Calculated density, formation energy, mean nearest-neighbour distance and minimum direct gap for crystals that contain vanadium

The following table gives the density, formation energy, mean nearest-neighbour distance and minimum direct gap for 12 crystals that contain vanadium. These values come from PBEsol calculations carried out in VASP.

| crystal | structure | density (g/cm³) | formation energy (eV/atom) | mean nearest-neighbour distance (Å) | minimum direct gap (eV) |
|---|---|---|---|---|---|
| Y2VPO8 | I-4m2 | 4.3 | -3.139 | 1.74 | 3.03 |
| TiVO3 | R3c | 4.9 | -2.745 | 1.96 | 0.49 |
| TaVO5 | P2_1/m | 5.8 | -2.605 | 1.80 | 1.74 |
| ScV2GaO8 | P-1 | 4.7 | -2.551 | 1.81 | 2.12 |
| LaVPb2O6 | Pmm2 | 7.1 | -2.140 | 2.02 | 1.37 |
| NbVAg2O6 | Fm-3m | 6.7 | -1.713 | 2.05 | 0.35 |
| VAgO3 | R-3 | 5.9 | -1.704 | 1.87 | 1.39 |
| Ca3VN3 | Cmcm | 3.3 | -1.177 | 2.07 | 1.01 |
| VCu3S4 | P-43m | 4.1 | -0.633 | 2.23 | 1.41 |
| K2VAgTe4 | Fddd | 4.7 | -0.529 | 2.80 | 0.63 |
| VCu3Te4 | P-43m | 6.4 | -0.204 | 2.54 | 0.89 |
| VTlGeC | R3m | 7.2 | 0.947 | 2.08 | 0.71 |

A larger mean nearest-neighbour distance is, in most cases, accompanied by a higher formation energy. Compared with ScV2GaO8, TiVO3 has a larger mean nearest-neighbour distance (1.96 Å against 1.81 Å) but a lower formation energy (-2.745 eV/atom against -2.551 eV/atom), contrary to the trend. The formation energy is highest for VTlGeC (0.947 eV/atom) and lowest for Y2VPO8 (-3.139 eV/atom). Although their mean nearest-neighbour distance is almost equal, at 2.05 Å for NbVAg2O6 and 2.08 Å for VTlGeC, the two differ clearly in formation energy: -1.713 eV/atom against 0.947 eV/atom.